For this exercise we took 10 crystals that contain indium and calculated their band gap and mean nearest-neighbour distance with WC, using Quantum ESPRESSO 7.5. The results are in the table.

| crystal | structure | band gap (eV) | mean nearest-neighbour distance (Å) |
|---|---|---|---|
| InBO3 | R-3c | 2.85 | 1.54 |
| GaInCu2O4 | P2/m | 0.53 | 1.89 |
| InAlN2 | R-3m | 1.86 | 2.14 |
| YInN2 | P4/mmm | 0.00 | 2.39 |
| Al3InP4 | P-43m | 1.63 | 2.39 |
| AlIn3P4 | P-43m | 1.12 | 2.44 |
| Li2InNi | F-43m | 0.00 | 2.65 |
| ScIn3 | Cu3Au type | 0.00 | 3.15 |
| MgIn3 | Cu3Au type | 0.00 | 3.24 |
| LaIn3 | Cu3Au type | 0.00 | 3.33 |

Of all the crystals, LaIn3 had the largest mean nearest-neighbour distance (3.33 Å), while InBO3 had the smallest (1.54 Å). When we sorted the crystals by mean nearest-neighbour distance, the band gap mostly went the other way: where the mean nearest-neighbour distance was larger, the band gap was usually smaller. Not all crystals followed this. Compared with GaInCu2O4, Al3InP4 had a larger mean nearest-neighbour distance, 2.39 Å against 1.89 Å, and still a larger band gap, 1.63 eV against 0.53 eV.